In the table below, 9 films with (001) faces are listed together with their ionisation energy, minimum direct gap and electron affinity, which were calculated with HSE06@PBE using GPAW 26.7.0. All calculations were performed on structures previously relaxed with PBE.

| crystal | crystal structure | film | ionisation energy (eV) | minimum direct gap (eV) | electron affinity (eV) |
|---|---|---|---|---|---|
| NaBr(001) | rock salt | 15.1 Å | 7.254 | 5.26 | 2.0 |
| ZrO2(001) | I4_1/amd | 13.5 Å | 7.140 | 5.19 | 2.1 |
| MgS(001) | rock salt | 7.8 Å | 6.260 | 4.19 | 2.5 |
| SiGe(001) | Pmma | 22.4 Å, H-capped | 4.846 | 1.28 | 3.6 |
| Na3AsS4(001) | P-42_1c | 7.2 Å | 6.988 | 3.33 | 3.7 |
| Bi2Se3(001) | Pnma | 11.4 Å | 5.931 | 1.99 | 4.1 |
| AgCl(001) | rock salt | 16.8 Å | 6.714 | 3.78 | 4.2 |
| PtSiS(001) | P2_13 | 11.7 Å | 6.022 | 1.27 | 4.9 |
| GeSnO4(001) | P2_1/c | 5.0 Å | 8.703 | 2.37 | 6.4 |

The largest minimum direct gap in the table is found for NaBr(001) (5.26 eV), the smallest for PtSiS(001) (1.27 eV). As a rule, the crystals with the larger electron affinity are those with the smaller minimum direct gap. An exception is found in AgCl(001) and SiGe(001): AgCl(001) has the larger electron affinity of the two (4.2 eV against 3.6 eV), yet its minimum direct gap is larger than that of SiGe(001) (3.78 eV against 1.28 eV).